Listed below are the density and lattice parameter a of 7 crystals of space group R-3m that contain silicon. The numbers come from calculations with CHGNet 0.3.0 as the method and the chgnet package as the code. The column of mean atomic mass comes from the formula, not from the calculations.

| crystal | mean atomic mass (u) | density (g/cm³) | a (Å) |
|---|---|---|---|
| LaNi2Si | 71 | 6.806 | 4.00 |
| MnFe2Si | 49 | 7.417 | 3.95 |
| SiGe | 50 | 3.807 | 3.93 |
| CoNi3Si8 | 38 | 4.857 | 3.82 |
| CoNiSi4 | 38 | 4.894 | 3.80 |
| MgSi2 | 27 | 2.285 | 3.72 |
| MgSiN2 | 20 | 3.898 | 2.85 |

The lattice parameter a and the mean atomic mass move mostly in the same direction: a larger lattice parameter a usually goes with a higher mean atomic mass. MnFe2Si and SiGe go against this tendency: MnFe2Si has the larger lattice parameter a (3.95 Å against 3.93 Å), yet its mean atomic mass is lower, 49 u against 50 u. Of all crystals in the table, LaNi2Si has the largest lattice parameter a, at 4.00 Å, and MgSiN2 the smallest, at 2.85 Å.